Calculated band gap, density and volume per atom of crystals that contain selenium

For this exercise, 11 crystals that contain selenium were calculated with r2SCAN in VASP, and the table gives their band gap, density and volume per atom. No calculation is needed for the mean atomic mass, which is determined by the formula alone.

```
crystal              band gap (eV)  mean atomic mass (u)  density (g/cm³)  volume per atom (Å³)
Sn2Sb2Se5 (Cm)                0.00                 97.31            5.607                 28.82
GaCuHg2Se3S (Cc)              0.00                100.43            6.803                 24.51
Sn8SeS7 (P2/m)                0.00                 78.32            5.243                 24.80
CsTe2Se6 (R-3m)               0.00                 95.77            4.450                 35.74
Pd2TeSeS2 (Pc)                0.44                 80.59            5.789                 23.11
HfSeS (R3m)                   0.62                 96.51            6.567                 24.40
BaTiSe3 (P3m1)                0.66                 84.42            5.145                 27.25
MgCd2TeSe2 (Cmc2_1)           1.15                 89.11            4.943                 29.94
Al2CuAsSe2 (I-4m2)            1.16                 58.40            4.405                 22.02
Cd3SeS2 (P3m1)                1.16                 80.05            5.003                 26.57
K5AgSe3 (P-62m)               1.44                 60.03            2.733                 36.47
```

Crystals with a higher density mostly have a higher mean atomic mass as well. Check Sn8SeS7 and CsTe2Se6 for yourself. Sn8SeS7 has the higher density (5.243 g/cm³, against 4.450 g/cm³ for CsTe2Se6), yet its mean atomic mass (78.32 u) is lower than that of CsTe2Se6 (95.77 u). Comparing CsTe2Se6 with Sn8SeS7, we find that CsTe2Se6 has the heavier atoms but also the larger volume per atom (35.74 Å³ against 24.80 Å³). The larger volume explains why CsTe2Se6 is less dense. CsTe2Se6 and Al2CuAsSe2 have nearly the same density (4.450 g/cm³ and 4.405 g/cm³), but clearly different mean atomic masses (95.77 u and 58.40 u).